**Calculated maximum shift of a host atom and density of states near the Fermi level for a set of phosphorus interstitials in crystals that contain phosphorus**

The following table summarizes calculated maximum shift of a host atom and density of states near the Fermi level for 9 phosphorus interstitials in crystals that contain phosphorus. The calculations employed PBEsol as implemented in VASP.

<table>
<tr><th>crystal</th><th>crystal structure</th><th>defect</th><th>max. shift of a host atom (Å)</th><th>DOS within 0.4 eV of the Fermi level (states/eV per atom)</th></tr>
<tr><td>TaNbMoP3</td><td>P3m1</td><td>P interstitial, +1% biaxial strain in the (0001) plane, cell of 25 atoms</td><td>0.3</td><td>0.44</td></tr>
<tr><td>GaBAsP</td><td>R3m</td><td>P interstitial, cell of 29 atoms</td><td>0.8</td><td>0.15</td></tr>
<tr><td>Al3SbPN</td><td>Cm</td><td>P interstitial, cell of 37 atoms</td><td>1.1</td><td>0.15</td></tr>
<tr><td>In3AsP2</td><td>P-3m1</td><td>P interstitial, cell of 25 atoms</td><td>0.6</td><td>0.35</td></tr>
<tr><td>MoP</td><td>NiAs type</td><td>P interstitial, +1% biaxial strain in the (0001) plane, cell of 37 atoms</td><td>0.9</td><td>0.41</td></tr>
<tr><td>WP</td><td>WC type</td><td>P interstitial, cell of 37 atoms</td><td>0.3</td><td>0.41</td></tr>
<tr><td>In2SbP</td><td>R3m</td><td>P interstitial, cell of 29 atoms</td><td>1.6</td><td>0.14</td></tr>
<tr><td>NiP3</td><td>Im-3</td><td>P interstitial, cell of 33 atoms</td><td>0.1</td><td>0.44</td></tr>
<tr><td>Y2PCl3</td><td>P4/mmm</td><td>P interstitial, cell of 25 atoms</td><td>0.2</td><td>0.32</td></tr>
</table>

The maximum shift of a host atom generally runs counter to the density of states near the Fermi level, being smaller in crystals whose density of states near the Fermi level is higher. This tendency is not without exceptions. Although the P interstitial in MoP has the higher density of states near the Fermi level (0.41 states/eV per atom against 0.32 states/eV per atom for the P interstitial in Y2PCl3), its maximum shift of a host atom of 0.9 Å is larger than that of the P interstitial in Y2PCl3, 0.2 Å.